# A table of net spin moment per atom and volume per atom for crystals of space group I-4

We calculated the net spin moment per atom and volume per atom of 9 crystals of space group I-4 with PBE. The calculations used VASP. The table gives the results.

```
crystal     net moment per atom (μB)  volume per atom (Å³)
VFeNiB                          0.37                  10.0
Fe2NiP                          0.94                  11.0
Co2NiAs                         0.27                  12.0
CaTiRuPbO6                      0.20                  12.1
LiNiAsO4                        0.29                  13.2
BaSrCuWO6                       0.09                  13.4
LiFeAsO4                        0.57                  13.7
TaOsBi2O8                       0.08                  13.9
Y5Fe8Ni2                        1.00                  16.1
```

The largest volume per atom in the table belongs to Y5Fe8Ni2 (16.1 Å³). The smallest volume per atom belongs to VFeNiB (10.0 Å³). The net spin moment per atom does not follow the volume per atom in any clear way here. With similar volumes per atom of 13.7 Å³ and 13.9 Å³, LiFeAsO4 and TaOsBi2O8 still differ in net spin moment per atom, at 0.57 μB and 0.08 μB.